### Crystals of two elements: density of states near the Fermi level and bulk modulus

Calculations with PBE+D4 in CP2K 2026.2 gave density of states near the Fermi level and bulk modulus for 6 crystals of two elements. The results are listed below.

| crystal | DOS within 0.2 eV of the Fermi level (states/eV per atom) | bulk modulus (GPa) |
|---|---|---|
| GaP (rock salt) | 0.53 | 98.46 |
| GaP (NiAs type) | 0.36 | 96.04 |
| CuSe (zinc blende) | 0.81 | 78.15 |
| AgSe3 (P4/mmm) | 0.43 | 62.96 |
| LaSb (rock salt) | 0.15 | 57.24 |
| LaBi (rock salt) | 0.16 | 52.64 |

Crystals with a higher density of states near the Fermi level mostly have a higher bulk modulus as well. CuSe does not follow this. Its density of states near the Fermi level is higher than that of GaP (rock salt), 0.81 states/eV per atom against 0.53 states/eV per atom. Yet its bulk modulus is lower: 78.15 GPa against 98.46 GPa. CuSe has the highest density of states near the Fermi level in the table, 0.81 states/eV per atom. The lowest density of states near the Fermi level belongs to LaSb, with 0.15 states/eV per atom.